## Crystals of space group R3m: maximum zone-centre phonon frequency without LO shift, minimum optical phonon frequency and band gap

The maximum zone-centre phonon frequency without LO shift, minimum optical phonon frequency and band gap given here for 14 crystals of space group R3m are computed values. They come from PBEsol calculations carried out with VASP.

```
crystal	max. phonon at Γ, no LO shift (cm⁻¹)	min. optical phonon at Γ (cm⁻¹)	band gap (eV)
CsBrO3	776	72.4	3.92
BaSrHf2O6	846	-129.5	3.62
Na2Li2SeO	442	-83.9	1.62
Mg2TeS	344	57.8	1.38
AlIn4P5	430	39.5	0.89
ZnSiCS	677	119.8	0.82
Ge2TeSe	186	52.0	0.41
MnCdS2	305	48.9	0.34
In5SbAsP3	312	27.8	0.00
GaCuTeS	377	46.9	0.00
Al4SbP3	436	51.8	0.00
Al2Ga3P4N	682	57.2	0.00
HfSiCN	726	176.9	0.00
NbSi3C4	820	40.1	0.00
```

Knowing the maximum zone-centre phonon frequency without LO shift of a crystal in this table does not help predict its band gap. Splitting the table helps here. The 3 crystals that contain oxygen average 3.05 eV in band gap, and the rest average 0.35 eV. Na2Li2SeO and Al4SbP3 have nearly the same maximum zone-centre phonon frequency without LO shift, at 442 cm⁻¹ and 436 cm⁻¹. Their band gaps differ clearly, at 1.62 eV and 0.00 eV. In the table of phonon frequencies, imaginary frequencies are listed as negative numbers. Where such a value appears, the structure is not stable as given.